# Computed minimum direct gaps of crystals of space group R-3m

The minimum direct gaps shown in the table for 10 crystals of space group R-3m are not measured but computed, using r2SCAN+rVV10 as implemented in VASP 6.6.1. It should be kept in mind that the geometries come from a prior relaxation with PBEsol. The column for mean atomic mass stands apart from the rest, because it is determined by the formula rather than obtained from the calculations.

```
crystal  minimum direct gap (eV)  mean atomic mass (u)
YAlN2                      2.551                    36
InAlN2                     2.921                    42
YGaN2                      2.470                    47
ZrHfO4                     4.183                    56
YInN2                      2.462                    58
MgZnSe2                    1.193                    62
NaTlO2                     1.102                    65
KBiS2                      2.091                    78
YTlTe2                     1.438                   137
TlBiTe2                    0.447                   167
```

A general trend links the two properties, in that a larger minimum direct gap usually comes with a lower mean atomic mass. A counterexample is provided by ZrHfO4, whose minimum direct gap of 4.183 eV is larger than the 2.551 eV of YAlN2, while its mean atomic mass (56 u) is nevertheless higher than the 36 u of YAlN2. The minimum direct gap ranges from 0.447 eV for TlBiTe2 up to 4.183 eV for ZrHfO4, so these two crystals mark the smallest and the largest minimum direct gap in the table. Averaged over the 3 crystals that contain thallium, the minimum direct gap comes to 0.996 eV. The remaining crystals give a mean of 2.553 eV. Along YAlN2 2.551 eV, YGaN2 2.470 eV, YInN2 2.462 eV, where only one element changes down its group, the minimum direct gap decreases from each crystal to the next.